### Log entry: distance to the site's neighbours and change in volume per atom of point defects in crystals that contain phosphorus

This entry collects distance to the site's neighbours and change in volume per atom of 16 point defects in crystals that contain phosphorus. We calculated everything with rev-vdW-DF2, using VASP.

```
crystal	crystal structure	defect	mean distance to neighbours (Å)	change in volume (%)
MoPI	P6_3mc	S-doped, cell of 24 atoms	2.4190	-1.560
FePS3	C2/m	5.56% Cl	2.1133	2.606
MnPS3	C2/m	Mg-doped, cell of 30 atoms	2.6061	0.721
ZnPS3	C2/m	Se-doped, cell of 30 atoms	2.2098	1.006
AlPS4	I222	25% I	2.8593	14.335
SnPS3	R-3	Tl-doped, cell of 30 atoms	3.2320	-0.207
As5P	Aem2	Se-doped, cell of 36 atoms	2.5823	-0.416
CdPSe3	R-3	12.5% S	2.3865	0.165
Ca3Au3Sb2P	P-6	25% S	2.9541	-0.961
CuPN2	I-42d	25% Ge	2.3916	28.159
Al2PN	R3m	O-doped, cell of 28 atoms	2.1562	1.087
CdHgPCl	Pmm2	12.5% Te	2.8273	2.554
PtPBr	P3m1	C-doped, cell of 27 atoms	1.9788	-4.569
GaBP2	R3m	Si-doped, cell of 28 atoms	2.2293	-1.367
Ni2SbPS6	P31m	16.7% Cu	2.4575	0.402
BPS4	I222	25% Ge, +2.4% biaxial strain in the (001) plane	2.2275	0.249
```

The distance to the site's neighbours of Tl-doped SnPS3 is largest in the table at 3.2320 Å, while that of C-doped PtPBr is smallest at 1.9788 Å. In this table, change in volume per atom and distance to the site's neighbours don't show any clear relation.